Here we look at 10 crystals that contain bismuth. The table shows their elastic constant C11, formation energy, elastic constant C33 and minimum optical phonon frequency. We calculated these values with MACE-MPA-0, using MACE 0.3.16.

```
crystal	C11 (GPa)	formation energy (eV/atom)	C33 (GPa)	min. optical phonon at Γ (cm⁻¹)
Li6BiAs (P4/mmm)	77.73	-0.589	42.6	33.21
Ba4BiPO (I4mm)	56.36	-1.459	64.0	31.81
Bi2TeO6 (R-3)	45.28	-1.286	75.7	93.56
ZrZn4Bi2As2 (P4/mmm)	65.38	-0.052	78.7	21.23
ZrZn4Bi2P2 (P4/mmm)	85.96	-0.102	91.5	22.70
CsNb2BiO7 (P4/mmm)	195.78	-2.317	95.8	-202.00
ZnSnBi2O6 (R3)	160.88	-1.516	106.6	79.16
CoNiSi2Bi2 (R3m)	88.57	0.148	108.0	47.14
ScAlBi2O6 (R-3)	216.78	-2.347	197.0	89.40
Ni3AgBi (P-6m2)	123.27	0.310	205.0	27.38
```

Which crystal has the highest elastic constant C11? The answer is ScAlBi2O6, with 216.78 GPa. The lowest elastic constant C11 is found for Bi2TeO6, with 45.28 GPa. There is a tendency in the table. Crystals with a higher elastic constant C11 generally show a higher elastic constant C33. It holds for most crystals, but not necessarily for all. Take Li6BiAs and Bi2TeO6 as a counterexample. Their elastic constant C11 values are 77.73 GPa and 45.28 GPa. Their elastic constant C33 values are 42.6 GPa and 75.7 GPa. So Li6BiAs has the higher elastic constant C11, but its elastic constant C33 is lower. Here is one more case that does not follow the tendency. It concerns CsNb2BiO7 and CoNiSi2Bi2. CsNb2BiO7 has a higher elastic constant C11 than CoNiSi2Bi2 (195.78 GPa and 88.57 GPa). But CsNb2BiO7 has a lower elastic constant C33 (95.8 GPa and 108.0 GPa). The table lists the phonon frequencies. By convention, an imaginary frequency is written as a negative number. Whenever one appears, the structure cannot be stable in this form.